**Crystals that contain hafnium compared by density, mean nearest-neighbour distance and band gap**

Calculated values only: density, mean nearest-neighbour distance and band gap of 9 crystals that contain hafnium, obtained with the unnamed code at the r2SCAN+rVV10 level.

| crystal | density (g/cm³) | mean nearest-neighbour distance (Å) | band gap (eV) |
|---|---|---|---|
| HfTiGe2O8 (Immm) | 6.7 | 1.92 | 2.0 |
| HfTiO4 (Pmmn) | 7.8 | 1.97 | 2.7 |
| HfNb3O8 (Cmmm) | 6.8 | 2.03 | 0.0 |
| ZrHf3O8 (I-42m) | 9.5 | 2.06 | 5.0 |
| HfNbMo2N4 (P3m1) | 10.3 | 2.17 | 0.0 |
| Sr2HfSnO6 (P4/mmm) | 7.0 | 2.20 | 3.6 |
| ZrHfTiN3 (Imm2) | 9.0 | 2.20 | 0.0 |
| Hf3NbN4 (Pmmm) | 12.5 | 2.22 | 0.0 |
| Hf2Pb2N3F3 (Pmmm) | 9.9 | 2.24 | 0.0 |

The density mostly follows the mean nearest-neighbour distance: the larger the one, the higher the other, with some exceptions. Not every pair fits. Sr2HfSnO6 has 2.20 Å for the mean nearest-neighbour distance and ZrHf3O8 has 2.06 Å, but the density of Sr2HfSnO6 (7.0 g/cm³) is lower than that of ZrHf3O8 (9.5 g/cm³). Between HfTiGe2O8 (6.7 g/cm³) and Hf3NbN4 (12.5 g/cm³) lies the whole spread of density in this table.